Calculated mean nearest-neighbour distance and density of states near the Fermi level for films that contain boron

For 6 films that contain boron, the mean nearest-neighbour distance and density of states near the Fermi level were calculated with PBE in Quantum ESPRESSO, and the results are collected below.

```
crystal,crystal structure,film,mean nearest-neighbour distance (Å),DOS within 0.2 eV of the Fermi level (states/eV per atom)
Mn3BP2(001),–,"9 Å, B at the surface",2.16,0.772
Nb3B2(100),P4/mbm,6.2 Å,2.13,0.853
TiNbB2(100),Pmn2_1,7.7 Å,2.05,0.598
V3B2(100),P4/mbm,11.5 Å,2.05,0.636
V2B3(001),Cmcm,7.5 Å,1.92,0.406
VB2(11-20),P6/mmm,4.5 Å,1.90,0.510
```

At 2.16 Å, the mean nearest-neighbour distance of Mn3BP2(001) is the largest in the table. At the other end stands VB2(11-20), whose mean nearest-neighbour distance of 1.90 Å is the smallest. Crystals with a higher density of states near the Fermi level tend to have a larger mean nearest-neighbour distance as well. Nb3B2(100) and Mn3BP2(001) provide a counterexample. The density of states near the Fermi level of Nb3B2(100) is higher (0.853 states/eV per atom against 0.772 states/eV per atom), but the mean nearest-neighbour distance of Nb3B2(100) is smaller (2.13 Å against 2.16 Å).